## The minimum direct gaps of crystals that contain platinum

I ran WC calculations in Elk 10.4.9 for 7 crystals that contain platinum, and the table gives the minimum direct gaps that came out of them. For the structures themselves I relied on a prior relaxation with PBEsol. The mean atomic mass is not a result of the calculations. It follows from the formula.

```
crystal,structure,mean atomic mass (u),minimum direct gap (eV)
TiPtGe,half-Heusler,105.19,1.803
Ag2PtF6,P-3m1,58.31,1.934
ZnPtF6,R-3,46.81,2.155
K2PtF6,P-3m1,43.03,2.580
ZrPtSn,half-Heusler,135.00,1.611
TiPtSi,half-Heusler,90.34,1.734
YPtSb,half-Heusler,135.25,0.322
```

The minimum direct gap ranges from 0.322 eV for YPtSb to 2.580 eV for K2PtF6. A higher mean atomic mass usually goes with a smaller minimum direct gap here.

TiPtGe and TiPtSi go against this: with 105.19 u against 90.34 u, TiPtGe has the higher mean atomic mass, while its minimum direct gap (1.803 eV) is larger than that of TiPtSi (1.734 eV). The mean atomic mass of ZrPtSn (135.00 u) is close to that of YPtSb (135.25 u). Their minimum direct gaps, however, differ clearly, at 1.611 eV and 0.322 eV. Of the crystals in the table, 3 contain fluorine. Their mean minimum direct gap is 2.223 eV, while the others average 1.367 eV.